For each of 12 crystals of space group Cmmm, the mean nearest-neighbour distance and Poisson's ratio were calculated with PET-OMat-S using UPET and are given in the table below.

```
crystal	mean nearest-neighbour distance (Å)	Poisson's ratio
Ca2NiH4	1.8475	0.2304
V8N5	2.0112	0.3053
LaIn2Ni	2.7792	0.3289
Ta2NbC3	2.2341	0.2617
TiRuS4	2.3575	0.3765
TaNb	2.8646	0.4389
Zr3HfN4	2.2721	0.2687
MnZn6	2.6285	0.2691
In2CoAu	2.7556	0.3406
CoNi4PdSi12	2.3445	0.3738
ReW2O9	1.9117	0.2541
HfTiCo4Si4	2.3525	0.2891
```

Crystals with a larger mean nearest-neighbour distance mostly have a higher Poisson's ratio as well. Compare LaIn2Ni and TiRuS4. The mean nearest-neighbour distance is 2.7792 Å for LaIn2Ni and 2.3575 Å for TiRuS4, and the Poisson's ratio is 0.3289 for LaIn2Ni and 0.3765 for TiRuS4. The crystal with the larger mean nearest-neighbour distance thus has the lower Poisson's ratio, against the tendency.